For 10 films that contain hafnium, the electron affinity, ionisation energy and band gap were calculated with HSE06@PBE using GPAW, and the results are given in the following table. Prior to these calculations, r2SCAN had been used to relax the crystal structures.

| crystal | crystal structure | film | electron affinity (eV) | ionisation energy (eV) | band gap (eV) |
|---|---|---|---|---|---|
| Y2HfO5(001) | Cmcm | 5.4 Å | 1.26 | 5.193 | 3.932 |
| K4HfCS6(010) | Imm2 | 17.0 Å | 2.52 | 5.243 | 2.719 |
| ZrHfSe4(010) | P2_1/m | 7.9 Å | 3.82 | 5.614 | 1.789 |
| ZrHfS4(100) | I-4m2 | 7.6 Å | 4.45 | 6.326 | 1.877 |
| MgHfIn2O6(11-20) | P-3m1 | 5.2 Å | 3.47 | 6.780 | 3.310 |
| MgHf2O5(010) | Cmcm | 10.3 Å | 3.21 | 8.345 | 5.133 |
| ZrHfO4(010) | Pc | 15.7 Å | 2.84 | 8.492 | 5.654 |
| HfSiO4(010) | Cmmm | 6.6 Å | 4.51 | 8.571 | 4.065 |
| HfGeO4(010) | Cmmm | 13.3 Å | 5.44 | 8.667 | 3.223 |
| HfSnO4(100) | Cmmm | 6.8 Å | 5.48 | 8.925 | 3.450 |

No crystal in the table exceeded HfSnO4(100) in ionisation energy (8.925 eV), and none fell below Y2HfO5(001) (5.193 eV). A larger electron affinity was usually found in the crystals whose ionisation energy was higher. One exception was ZrHfO4(010), whose ionisation energy of 8.492 eV was higher than the 5.614 eV of ZrHfSe4(010), while its electron affinity, 2.84 eV, was smaller than that of ZrHfSe4(010), 3.82 eV. A mean ionisation energy of 7.853 eV was found for the 7 crystals that contain oxygen, against 5.728 eV for the rest.